For 9 point defects in crystals that contain aluminium, the change in volume per atom and distance to the site's neighbours were calculated with UPET at the PET-OMAD-S level. The results are given in the table.

\begin{tabular}{lrrrr}
\hline
crystal & crystal structure & defect & change in volume (\%) & mean distance to neighbours (Å) \\
\hline
TiAl3 & I4/mmm & 8.33\% Hg & 2.017 & 2.84 \\
TiAl2 & Cmmm & Ta-doped, cell of 36 atoms & 0.061 & 2.82 \\
AlRu & CsCl type & Ta-doped, cell of 32 atoms & 1.701 & 2.74 \\
TiAlRu2 & Heusler & Pt-doped, cell of 32 atoms & 0.304 & 2.65 \\
AlGa4As4P & R3m & Sn-doped, cell of 30 atoms & 1.780 & 2.56 \\
AlGa2N3 & R3 & 16.7\% S & 11.586 & 2.27 \\
AlGaAsN & P3m1 & 11.1\% Zn & -0.075 & 2.25 \\
Al4C3 & R-3m & Pb-doped, cell of 28 atoms & 3.920 & 2.14 \\
Ti3Ta3Al2C4 & P3m1 & 11.1\% V & -0.866 & 1.99 \\
\hline
\end{tabular}

The largest distance to the site's neighbours in the table is found for TiAl3 with 8.33% Hg (2.84 Å), and the smallest for Ti3Ta3Al2C4 with 11.1% V (1.99 Å). No clear relation between the distance to the site's neighbours and the change in volume per atom is apparent in this table. The distance to the site's neighbours of AlGa2N3 with 16.7% S, 2.27 Å, is close to that of AlGaAsN with 11.1% Zn, 2.25 Å. The change in volume per atom, however, is 11.586 % for AlGa2N3 with 16.7% S and -0.075 % for AlGaAsN with 11.1% Zn.